**Calculated values of minimum direct gap, volume per atom and formation energy for crystals that contain sulfur**

The minimum direct gap, volume per atom and formation energy shown in the table for 15 crystals that contain sulfur are not measured but computed, using HSE06 as implemented in the unnamed plane-wave code. The mean atomic mass given in the table is not a result of the calculations but follows directly from the chemical formula.

| crystal | structure | minimum direct gap (eV) | volume per atom (Å³) | mean atomic mass (u) | formation energy (eV/atom) |
|---|---|---|---|---|---|
| Cd6SeS5 | P-62m | 1.5 | 21.0 | 76.14 | -0.601 |
| MgGeS3 | R-3 | 2.1 | 18.9 | 38.62 | -0.698 |
| Mg6SeS5 | P-62m | 4.2 | 18.1 | 32.09 | -1.530 |
| CdHg2Se2S | Cmc2_1 | 0.6 | 28.1 | 117.27 | -0.452 |
| Sr2ZnCu2S2O2 | I4/mmm | 2.4 | 15.9 | 51.54 | -1.585 |
| Ba2SrS3 | Immm | 3.4 | 31.1 | 76.41 | -2.308 |
| PbS2 | Fd-3m | 1.2 | 26.2 | 90.44 | 0.036 |
| Al2TeSeS | Cc | 3.6 | 27.3 | 58.52 | -0.946 |
| Zn2HgS3 | I2_12_12_1 | 1.6 | 19.6 | 71.25 | -0.546 |
| Mg2CdSeS2 | Cmc2_1 | 3.4 | 24.7 | 50.69 | -1.282 |
| Zn6SeS5 | P-62m | 1.4 | 17.0 | 52.63 | -0.616 |
| CaCu2SnSe3S | Cm | 1.6 | 25.2 | 69.36 | -0.804 |
| Li2InBS4 | I-4 | 4.1 | 18.7 | 33.47 | -0.959 |
| LiGaSeS | I2_12_12_1 | 3.7 | 21.6 | 46.92 | -1.100 |
| Al2Ag2SeS3 | C2 | 2.9 | 22.2 | 55.61 | -0.870 |

The volume per atom ranges from 15.9 Å³ for Sr2ZnCu2S2O2 up to 31.1 Å³ for Ba2SrS3, so these two crystals mark the smallest and the largest volume per atom in the table. If we order the crystals by volume per atom, we see that those with a larger volume per atom mostly also have a higher mean atomic mass, though not in every case.

A counterexample is provided by Mg2CdSeS2, whose volume per atom of 24.7 Å³ is larger than the 19.6 Å³ of Zn2HgS3, while its mean atomic mass (50.69 u) is nevertheless lower than the 71.25 u of Zn2HgS3. The 3 crystals that contain zinc have a mean volume per atom of 17.5 Å³, compared with 23.6 Å³ for the remaining ones.